Calculated electronic permittivity, mean nearest-neighbour distance and elastic constant C12 for crystals of space group P4/mmm

The table lists the electronic permittivity, mean nearest-neighbour distance and elastic constant C12 of 6 crystals of space group P4/mmm, calculated with LDA in VASP 6.6.1.

| crystal | electronic relative permittivity | mean nearest-neighbour distance (Å) | C12 (GPa) |
|---|---|---|---|
| BaSn2PbO6 | 5.3 | 2.198 | 103.65 |
| Ba2ZrPbO6 | 5.2 | 2.253 | 114.16 |
| Sr2ZrPbO6 | 4.8 | 2.225 | 136.79 |
| Ca2ZrPbO6 | 4.8 | 2.209 | 153.17 |
| Ca2ZrSnO6 | 4.3 | 2.173 | 160.19 |
| ZrGe2SnO6 | 7.9 | 2.167 | 176.29 |

For the elastic constant C12, the extremes are ZrGe2SnO6 at 176.29 GPa and BaSn2PbO6 at 103.65 GPa. In most cases, a crystal with a larger mean nearest-neighbour distance has a lower elastic constant C12. Sr2ZrPbO6 goes against this tendency. Its mean nearest-neighbour distance is larger than that of BaSn2PbO6 (2.225 Å against 2.198 Å), yet its elastic constant C12, 136.79 GPa, is higher than the 103.65 GPa of BaSn2PbO6. The series Ca2ZrPbO6 153.17 GPa, Sr2ZrPbO6 136.79 GPa, Ba2ZrPbO6 114.16 GPa replaces one element by the next in its group, and each step lowers the elastic constant C12.